Outward shift of the neighbours and maximum shift of a host atom for a set of point defects in crystals that contain arsenic

This table gives calculated values of outward shift of the neighbours and maximum shift of a host atom for 13 point defects in crystals that contain arsenic. The calculations were done with r2SCAN in VASP.

<table>
<tr><th>crystal</th><th>crystal structure</th><th>defect</th><th>mean outward shift of neighbours (Å)</th><th>max. shift of a host atom (Å)</th></tr>
<tr><td>AlBSbAs</td><td>R3m</td><td>As vacancy, cell of 27 atoms</td><td>-0.664</td><td>2.63</td></tr>
<tr><td>Ga2In3As2P3</td><td>R3m</td><td>As vacancy (next to 1 Ga and 3 In), cell of 29 atoms</td><td>-0.255</td><td>0.49</td></tr>
<tr><td>Ga2AsN</td><td>P3m1</td><td>N vacancy, cell of 35 atoms</td><td>-0.253</td><td>1.68</td></tr>
<tr><td>Al3GaAs2P2</td><td>Pm</td><td>As vacancy (next to 4 Al), cell of 31 atoms</td><td>-0.228</td><td>0.46</td></tr>
<tr><td>Al5SbAs3P</td><td>Cm</td><td>Al vacancy (next to 1 As, 1 P and 2 Sb), cell of 29 atoms</td><td>-0.223</td><td>0.47</td></tr>
<tr><td>In6AsP5</td><td>C222</td><td>P vacancy (site 2 of 3), cell of 23 atoms</td><td>-0.217</td><td>0.39</td></tr>
<tr><td>GaIn3AsN3</td><td>P3m1</td><td>N vacancy (next to 4 In), cell of 31 atoms</td><td>-0.185</td><td>0.75</td></tr>
<tr><td>GaAlAs2</td><td>P3m1</td><td>Al vacancy (site 3 of 3), cell of 35 atoms</td><td>-0.178</td><td>0.19</td></tr>
<tr><td>Al3Sb2As</td><td>Imm2</td><td>As-on-Sb antisite, cell of 30 atoms</td><td>-0.149</td><td>0.15</td></tr>
<tr><td>Ga4In2As3P3</td><td>Cm</td><td>As-on-In antisite (next to 4 As), cell of 24 atoms</td><td>-0.007</td><td>0.11</td></tr>
<tr><td>AlIn5As6</td><td>Cm</td><td>In-on-As antisite (site 5 of 6), cell of 24 atoms</td><td>0.118</td><td>0.25</td></tr>
<tr><td>Al2Ga4As3P3</td><td>P3m1</td><td>Al-on-P antisite (site 3 of 3), cell of 36 atoms</td><td>0.123</td><td>0.21</td></tr>
<tr><td>Al3In2As5</td><td>R3m</td><td>As-on-Al antisite (site 3 of 3), cell of 30 atoms</td><td>0.139</td><td>0.18</td></tr>
</table>

The largest maximum shift of a host atom in this table is that of the As vacancy in AlBSbAs, 2.63 Å, while the smallest is that of the As-on-In antisite in Ga4In2As3P3, 0.11 Å. As a rule, crystals with a larger outward shift of the neighbours have a smaller maximum shift of a host atom, though there are exceptions. Not every pair follows this. The maximum shift of a host atom of the N vacancy in GaIn3AsN3 (0.75 Å) is larger than that of the As vacancy in Al3GaAs2P2 (0.46 Å), even though the N vacancy in GaIn3AsN3 has a larger outward shift of the neighbours, -0.185 Å against -0.228 Å. Comparing the Al-on-P antisite in Al2Ga4As3P3 with the As-on-Sb antisite in Al3Sb2As gives another counter-example. Of the two, the Al-on-P antisite in Al2Ga4As3P3 has the larger outward shift of the neighbours, 0.123 Å rather than -0.149 Å, and yet the maximum shift of a host atom of the Al-on-P antisite in Al2Ga4As3P3, 0.21 Å, is larger than the 0.15 Å found for the As-on-Sb antisite in Al3Sb2As.